The table holds calculated transverse speed of sound and Poisson's ratio for 9 crystals of space group Cmmm that contain molybdenum. All runs used MACE-MPA-0 in MACE 0.3.16.

```
crystal,transverse speed of sound (km/s),Poisson's ratio
TiMo,2.68,0.365
NbMo,2.85,0.362
TiCo2Mo,2.73,0.361
TaMo,2.47,0.353
TaMoO4,3.09,0.351
CoMo7,3.02,0.351
Co2WMo,2.84,0.336
WMoO6,4.28,0.253
NbAl6Mo,4.41,0.244
```

As a rule, the Poisson's ratio is lower where the transverse speed of sound is higher, with some exceptions. Compare NbMo with TaMo: NbMo has the higher transverse speed of sound (2.85 km/s versus 2.47 km/s), but a Poisson's ratio (0.362) that is higher than that of TaMo (0.353). For Poisson's ratio, the range runs from 0.244 for NbAl6Mo up to 0.365 for TiMo.